For 12 crystals of space group Pm-3n, the table gives the density of states near the Fermi level, formation energy and mean nearest-neighbour distance as we calculate them with PBEsol, using Quantum ESPRESSO. The formula alone gives the mean atomic mass, so this column is not a calculated result.

| crystal | DOS within 0.2 eV of the Fermi level (states/eV per atom) | formation energy (eV/atom) | mean nearest-neighbour distance (Å) | mean atomic mass (u) |
|---|---|---|---|---|
| W3Mo | 0.34 | 0.1056 | 2.585 | 161.87 |
| Cr3Ge | 0.74 | -0.1727 | 2.331 | 57.15 |
| VPb3 | 0.82 | 0.4766 | 3.047 | 168.14 |
| ReW3 | 0.84 | 0.0328 | 2.570 | 184.43 |
| TiMo3 | 0.92 | -0.0003 | 2.566 | 83.93 |
| IrMo3 | 1.17 | -0.0984 | 2.541 | 120.02 |
| V3Sn | 1.47 | -0.1126 | 2.522 | 67.88 |
| V3Ge | 1.48 | -0.3889 | 2.421 | 56.36 |
| V3Si | 1.51 | -0.5155 | 2.393 | 45.23 |
| Mn3As | 1.51 | -0.0052 | 2.310 | 59.93 |
| Ti3Sb | 1.63 | -0.4408 | 2.652 | 66.34 |
| Ru3As | 1.67 | 0.5604 | 2.482 | 94.53 |

Crystals with a higher mean atomic mass mostly have a larger mean nearest-neighbour distance as well. IrMo3 and Ti3Sb go against this tendency. The mean atomic mass of IrMo3 is higher (120.02 u against 66.34 u), yet its mean nearest-neighbour distance is smaller (2.541 Å against 2.652 Å). The comparison of Mn3As with V3Ge gives a further exception. Although Mn3As has the higher mean atomic mass, with 59.93 u against 56.36 u, its mean nearest-neighbour distance (2.310 Å) is smaller than the value for V3Ge (2.421 Å). Going down the group in the series V3Si 2.393 Å, V3Ge 2.421 Å, V3Sn 2.522 Å, the mean nearest-neighbour distance increases at every step.